**The distance to the site's neighbours and maximum gap near the Fermi level of indium-doped crystals that contain sulfur, as calculated**

Listed below are 9 indium-doped crystals that contain sulfur with their distance to the site's neighbours and maximum gap near the Fermi level. All values were calculated with HSE06 in the unnamed plane-wave code.

| crystal | crystal structure | defect | mean distance to neighbours (Å) | max. gap near the Fermi level (eV) |
|---|---|---|---|---|
| ZnAg2SiS4 | Pc | In-doped, cell of 32 atoms | 2.6386 | 1.53 |
| MgPb5Se4S2 | C2/m | In-doped, cell of 48 atoms | 3.0135 | 0.71 |
| ZnCu2SiS4 | Pmn2_1 | In-doped, cell of 32 atoms | 2.6447 | 1.01 |
| TiS2 | I4_1/amd | In-doped, cell of 24 atoms | 2.6026 | 0.39 |
| GeS2 | I-42d | In-doped, cell of 48 atoms | 2.4578 | 3.39 |
| AlAg2BS4 | I-4 | In-doped, cell of 40 atoms | 2.4312 | 2.98 |
| ZnCu2GeS4 | Pmn2_1 | In-doped, cell of 32 atoms | 2.4457 | 1.73 |
| AgGaS2 | I-42d | In-doped, cell of 32 atoms | 2.4603 | 2.12 |
| Zn3Cd2Se4S | R3m | In-doped, cell of 40 atoms | 2.5943 | 1.36 |

The largest distance to the site's neighbours in the table is found for In-doped MgPb5Se4S2 (3.0135 Å), and the smallest for In-doped AlAg2BS4 (2.4312 Å). A tendency can be seen for the distance to the site's neighbours to be smaller where the maximum gap near the Fermi level is larger. This does not hold for In-doped ZnCu2SiS4 and In-doped TiS2. The maximum gap near the Fermi level of In-doped ZnCu2SiS4 is larger (1.01 eV against 0.39 eV), but its distance to the site's neighbours is larger, at 2.6447 Å against 2.6026 Å.